Calculations with PBE in VASP 6.6.1 gave the change in volume per atom, maximum gap near the Fermi level and distance to the site's neighbours shown here. The set covers 16 point defects in crystals that contain scandium.

```
crystal     crystal structure                      defect  change in volume (%)  max. gap near the Fermi level (eV)  mean distance to neighbours (Å)
Sc2GaN3                 P-3m1  Cd-doped, cell of 24 atoms                   3.1                                 0.8                             2.32
ScAlO3                   Pnma                    12.5% Hf                   0.5                                 4.6                             2.25
Sc3Al2N5                 R-3m                       20% O                   0.6                                 0.9                             2.25
ScAlN2                   R-3m                    7.14% Si                   7.1                                 0.3                             2.46
Sc4InN5                  R-3m                       20% O                  -0.4                                 0.8                             2.30
ScNbO4                 Pmc2_1  Ta-doped, cell of 24 atoms                   0.0                                 3.1                             2.08
YSc2Al2N5                 R3m                     6.67% C                   0.7                                 0.3                             2.32
Y3Sc2Al2N7                R3m   O-doped, cell of 42 atoms                   0.0                                 0.3                             2.32
ScAl2Ga3N6               P31m                    16.7% Pb                   4.9                                 1.0                             2.31
ScBiO3                    R3c  Sn-doped, cell of 30 atoms                   1.9                                 2.4                             2.25
ScInN2                   R-3m  Zr-doped, cell of 32 atoms                  -0.3                                 1.1                             2.27
Sc3InN4                I4/mmm   Y-doped, cell of 32 atoms                   1.8                                 0.6                             2.33
ScN               zinc blende                    12.5% Mg                  -0.5                                 2.7                             2.15
Sc5In2N7                 R-3m                    6.67% Ti                  -0.9                                 0.6                             2.18
ScAl3N4                  Pmm2                    16.7% Si                  -1.8                                 2.2                             1.80
Sc2InN3                 P-3m1   C-doped, cell of 24 atoms                   1.0                                 0.8                             2.30
```

A larger distance to the site's neighbours usually goes with a smaller maximum gap near the Fermi level in this table. ScAl2Ga3N6 with 16.7% Pb goes against this. Its distance to the site's neighbours is larger than that of Sc5In2N7 with 6.67% Ti (2.31 Å against 2.18 Å). Yet its maximum gap near the Fermi level is larger (1.0 eV against 0.6 eV). ScAlO3 with 12.5% Hf and Zr-doped ScInN2 have nearly the same distance to the site's neighbours, 2.25 Å and 2.27 Å. Their maximum gap near the Fermi level differs clearly: 4.6 eV against 1.1 eV.